This table holds 13 sheets that contain sulfur. For each one it gives the energy above the bulk and density of states near the Fermi level, as calculated with PBE+D3(BJ) in VASP 6.6.1.

<table>
<tr><th>crystal</th><th>form</th><th>energy above the bulk (J/m²)</th><th>DOS within 0.2 eV of the Fermi level (states/eV per atom)</th></tr>
<tr><td>NbWMo2S8</td><td>2 layers</td><td>0.6</td><td>0.33</td></tr>
<tr><td>Nb2TeS3</td><td>4 layers</td><td>0.6</td><td>0.75</td></tr>
<tr><td>ScNbPS2</td><td>3 layers</td><td>0.6</td><td>0.44</td></tr>
<tr><td>PtSeS</td><td>5 layers</td><td>0.7</td><td>0.16</td></tr>
<tr><td>ReMo3Te3S5</td><td>single layer</td><td>0.6</td><td>0.45</td></tr>
<tr><td>LuTaSe2S2</td><td>2 layers</td><td>0.5</td><td>0.12</td></tr>
<tr><td>Ta4SeS</td><td>single layer</td><td>1.1</td><td>0.63</td></tr>
<tr><td>ZnAl2S4</td><td>single layer</td><td>0.8</td><td>0.17</td></tr>
<tr><td>ZrHfTaS6</td><td>2 layers</td><td>0.5</td><td>0.31</td></tr>
<tr><td>AuSbS2</td><td>2 layers</td><td>0.7</td><td>0.28</td></tr>
<tr><td>MoSO</td><td>2 layers</td><td>0.6</td><td>0.55</td></tr>
<tr><td>CdSnS3</td><td>3 layers</td><td>0.5</td><td>0.26</td></tr>
<tr><td>ScNb2InSe4S4</td><td>2 layers</td><td>0.5</td><td>0.18</td></tr>
</table>

The density of states near the Fermi level ranges from 0.12 states/eV per atom for LuTaSe2S2 to 0.75 states/eV per atom for Nb2TeS3. In this table, the energy above the bulk and the density of states near the Fermi level show no clear relation.